Mean nearest-neighbour distance, Fermi velocity and density of crystals of space group R-3m

We calculated mean nearest-neighbour distance, Fermi velocity and density for 7 crystals of space group R-3m with vdW-DF-cx, using SIESTA 5.4.2. The table gives the results.

<table>
<tr><th>crystal</th><th>mean nearest-neighbour distance (Å)</th><th>mean Fermi velocity (×10⁵ m/s)</th><th>density (g/cm³)</th></tr>
<tr><td>BiTe</td><td>3.2359</td><td>11.7</td><td>8.5</td></tr>
<tr><td>NbW</td><td>2.7973</td><td>4.9</td><td>13.4</td></tr>
<tr><td>CuAg</td><td>2.7061</td><td>12.7</td><td>9.8</td></tr>
<tr><td>ZnNi</td><td>2.5119</td><td>4.2</td><td>8.7</td></tr>
<tr><td>FeNi</td><td>2.4797</td><td>3.5</td><td>8.8</td></tr>
<tr><td>PdRuO2</td><td>2.0279</td><td>3.3</td><td>8.8</td></tr>
<tr><td>PdRhO2</td><td>2.0049</td><td>4.8</td><td>8.4</td></tr>
</table>

The mean nearest-neighbour distance and the Fermi velocity largely follow each other: a larger mean nearest-neighbour distance usually comes with a higher Fermi velocity. One exception is FeNi compared with PdRhO2: its mean nearest-neighbour distance is larger (2.4797 Å against 2.0049 Å), but its Fermi velocity is lower (3.5 ×10⁵ m/s against 4.8 ×10⁵ m/s). The highest Fermi velocity is found for CuAg and the lowest Fermi velocity for PdRuO2, at 12.7 ×10⁵ m/s and 3.3 ×10⁵ m/s.